Maximum zone-centre phonon frequency without LO shift, formation energy and density for a set of crystals that contain nitrogen

The table below lists the maximum zone-centre phonon frequency without LO shift, formation energy and density of 18 crystals that contain nitrogen, as calculated with HSE06 in the unnamed plane-wave code.

| crystal | structure | max. phonon at Γ, no LO shift (cm⁻¹) | formation energy (eV/atom) | density (g/cm³) |
|---|---|---|---|---|
| Zr3HfCN3 | Pm-3m | 562 | -1.66 | 8.7 |
| GaIn3N4 | P-43m | 624 | -0.04 | 6.8 |
| HfW2N | Cmmm | 602 | -0.28 | 16.0 |
| ZrHf3N4 | P4/mmm | 529 | -1.78 | 12.2 |
| MnN | zinc blende | 512 | 0.57 | 6.1 |
| CdCN2 | R-3m | 2056 | 0.07 | 4.7 |
| Na3N | ReO3 type | 388 | 0.33 | 1.3 |
| MgZrN2 | P3m1 | 683 | -1.39 | 4.7 |
| Li3N | ReO3 type | 688 | -0.37 | 1.0 |
| TiV2N | P4/nmm | 644 | -0.99 | 5.9 |
| CoN | zinc blende | 683 | 0.64 | 6.6 |
| Hf2TiN | Cmmm | 681 | -0.83 | 10.6 |
| HfNbMo2N4 | P4/mmm | 630 | -0.70 | 10.3 |
| NiN | zinc blende | 560 | 0.86 | 6.2 |
| HfNb3CN3 | Pm-3m | 575 | -1.14 | 9.7 |
| In3BN4 | P-43m | 704 | 0.09 | 6.9 |
| Ti3N | P6_322 | 597 | -1.08 | 4.8 |
| TaAl2N3O | Immm | 1051 | -0.44 | 5.8 |

Of the crystals in the table, NiN has the highest formation energy, at 0.86 eV/atom, and ZrHf3N4 the lowest, at -1.78 eV/atom. For these crystals, knowing the formation energy tells us little about the density. For the 3 crystals that contain zirconium, the mean formation energy amounts to -1.61 eV/atom, compared with -0.22 eV/atom for the remainder of the table.